# Density of states near the Fermi level, distance to the site's neighbours and change in volume per atom for point defects in crystals that contain hafnium

This table collects calculated density of states near the Fermi level, distance to the site's neighbours and change in volume per atom for 7 point defects in crystals that contain hafnium, obtained with r2SCAN as implemented in GPAW.

```
crystal    crystal structure                      defect  DOS within 0.4 eV of the Fermi level (states/eV per atom)  mean distance to neighbours (Å)  change in volume (%)
ZrHfN2                 P-6m2                     12.5% P                                                       0.25                             2.59                   6.1
Hf4CN3                I4/mmm                     16.7% B                                                       0.21                             2.30                   2.4
ZrHfGe2S2               P4mm  Br-doped, cell of 24 atoms                                                       0.22                             2.84                   1.8
Hf2Ag                 I4/mmm                      25% Sc                                                       0.61                             3.09                   0.4
HfMo2            cubic Laves                    12.5% Sc                                                       0.59                             3.17                  -0.1
ZrHfC2                P4/mmm                       25% O                                                       0.21                             2.35                  -1.9
Hf4C3N                 Pm-3m                       25% Y                                                       0.12                             2.35                   5.8
```

At 3.17 Å, the distance to the site's neighbours of HfMo2 with 12.5% Sc is the largest in the table, while Hf4CN3 with 16.7% B has the smallest, 2.30 Å. Where the density of states near the Fermi level is higher, the distance to the site's neighbours is in most cases larger too. One case against the tendency: Hf4CN3 with 16.7% B, with a higher density of states near the Fermi level than Hf4C3N with 25% Y (0.21 states/eV per atom against 0.12 states/eV per atom), has a distance to the site's neighbours of 2.30 Å, which is smaller than the 2.35 Å of Hf4C3N with 25% Y.